### Crystals that contain titanium: minimum direct gaps

Calculations with PBE, run in SIESTA, provide the minimum direct gaps of the 21 crystals that contain titanium in the table below. The crystal structures come from an earlier relaxation with PBEsol. The calculations do not produce the mean atomic mass. It follows from the formula. Some of these crystals exist only on paper, and calculations like these cannot show whether all of them can be made.

| crystal | structure | mean atomic mass (u) | minimum direct gap (eV) |
|---|---|---|---|
| Ba3ZrTi2O9 | P4/mmm | 49.5 | 2.0 |
| TiSO5 | Pnma | 22.8 | 2.2 |
| Hf3TiO8 | Pmmm | 59.3 | 1.7 |
| Hf3TiO8 | Pmm2 | 59.3 | 2.9 |
| Hf2TiO6 | P-3m1 | 55.6 | 2.0 |
| SrCaTi2O6 | P4/mmm | 31.9 | 2.0 |
| ZrTiS4 | P-4m2 | 44.6 | 0.3 |
| HfTi3O8 | Amm2 | 37.5 | 3.0 |
| HfTiPb2O6 | I4mm | 73.7 | 2.6 |
| Sr2TiSnO6 | Pmm2 | 43.8 | 2.8 |
| Sr2TiPbO6 | Fm-3m | 52.6 | 1.9 |
| ZrHf2TiO8 | R3m | 52.0 | 2.1 |
| Zr2HfTiO8 | Pmm2 | 44.7 | 2.3 |
| ZrHf2TiO8 | Amm2 | 52.0 | 2.9 |
| TiCdCu2S4 | I-42m | 52.0 | 0.9 |
| MgTiO3 | R-3 | 24.0 | 3.6 |
| BaCaTi2O6 | P4/mmm | 36.9 | 2.1 |
| ScTi2AgO6 | I-42m | 34.5 | 1.8 |
| NaLaTi2O6 | P4/mmm | 35.4 | 2.2 |
| BaCa2Ti3O9 | Cmmm | 33.7 | 2.1 |
| RbLaTiO4 | I4mm | 48.0 | 2.5 |

The mean atomic mass does not follow the minimum direct gap in any clear way here. The smallest minimum direct gap belongs to ZrTiS4 (0.3 eV), the largest minimum direct gap to MgTiO3 (3.6 eV). Splitting the table, we find a mean minimum direct gap of 1.1 eV for the 3 crystals that contain sulfur and of 2.4 eV for all others.